We take 6 crystals of space group P-6m2 and compare their density of states near the Fermi level and formation energy, calculated with PBEsol using CP2K 2026.2. The mean atomic mass column comes from the formula alone, not from the calculations.

\begin{tabular}{lrrr}
\hline
crystal & DOS within 0.2 eV of the Fermi level (states/eV per atom) & formation energy (eV/atom) & mean atomic mass (u) \\
\hline
TiWCS & 0.418 & -0.7945 & 68.94 \\
TiWSN & 0.549 & -0.9146 & 69.44 \\
Ba2Ti2Te3Se3 & 0.430 & -1.2965 & 99.01 \\
Ba2Zr2Te3Se3 & 0.342 & -1.3996 & 107.68 \\
Ba2Hf2Te3Se3 & 0.273 & -1.3874 & 125.14 \\
TaPt4Ge & 0.685 & -0.3889 & 172.32 \\
\hline
\end{tabular}

Crystals with a higher formation energy tend to have a higher density of states near the Fermi level as well, though not in every case. Take TiWCS and TiWSN: the formation energy is higher for TiWCS (-0.7945 eV/atom against -0.9146 eV/atom), but the density of states near the Fermi level is lower (0.418 states/eV per atom against 0.549 states/eV per atom).